**Maximum atomic spin moments computed for crystals of four elements**

The table lists the maximum atomic spin moments of 9 crystals of four elements, as calculated with SCAN in VASP. Prior to these calculations, the structures had been relaxed with LDA. Values of the mean atomic mass derive from the formula rather than from the calculations. It cannot be concluded from these calculations that all of the crystals can be made. Several exist only on paper.

| crystal | structure | max. spin moment of an atom (μB) | mean atomic mass (u) |
|---|---|---|---|
| V2MnCrO8 | C2/m | 3.58 | 28.07 |
| HfTi2VO8 | Cmmm | 0.95 | 37.76 |
| ZrTiCl2F2 | P-6m2 | 1.62 | 41.33 |
| HfNbV2O8 | P2/m | 1.39 | 41.77 |
| Ba2LaFe3O9 | P-3m1 | 3.43 | 48.34 |
| CrPdSeO | Cm | 2.69 | 63.35 |
| CaTaCo5Ni5 | Cmm2 | 1.75 | 67.43 |
| MnCdSb2S2 | Pm | 3.05 | 79.16 |
| Zn2Co4AgAu | P2/m | 1.88 | 83.92 |

No clear relation between the mean atomic mass and the maximum atomic spin moment is seen in this table. Among the crystals listed, the maximum atomic spin moment is largest for V2MnCrO8 at 3.58 μB and smallest for HfTi2VO8 at 0.95 μB.